# Crystals of space group P-6m2 that contain molybdenum: volume per atom, net spin moment per atom and density of states near the Fermi level

The table holds calculated volume per atom, net spin moment per atom and density of states near the Fermi level for 8 crystals of space group P-6m2 that contain molybdenum. The method was PBEsol, and the program was VASP 6.6.1.

```
crystal    volume per atom (Å³)  net moment per atom (μB)  DOS within 0.2 eV of the Fermi level (states/eV per atom)
CrMoN2                    8.972                      0.26                                                      0.635
MnMoCN                    9.133                      0.42                                                      0.738
Co9Mo                    10.905                      1.32                                                      0.943
Lu2MoN2O2                12.871                      0.09                                                      0.304
CoRu2Mo                  13.178                      0.33                                                      1.105
Y2MoN2O2                 13.337                      0.11                                                      0.290
MnMo3P4                  13.510                      0.07                                                      0.501
CoW6Mo                   15.250                      0.09                                                      1.249
```

As a rule, the net spin moment per atom is smaller in the crystals whose volume per atom is larger. The rule is not strict. Co9Mo has a larger volume per atom than CrMoN2 (10.905 Å³ against 8.972 Å³). Yet its net spin moment per atom is larger: 1.32 μB against 0.26 μB.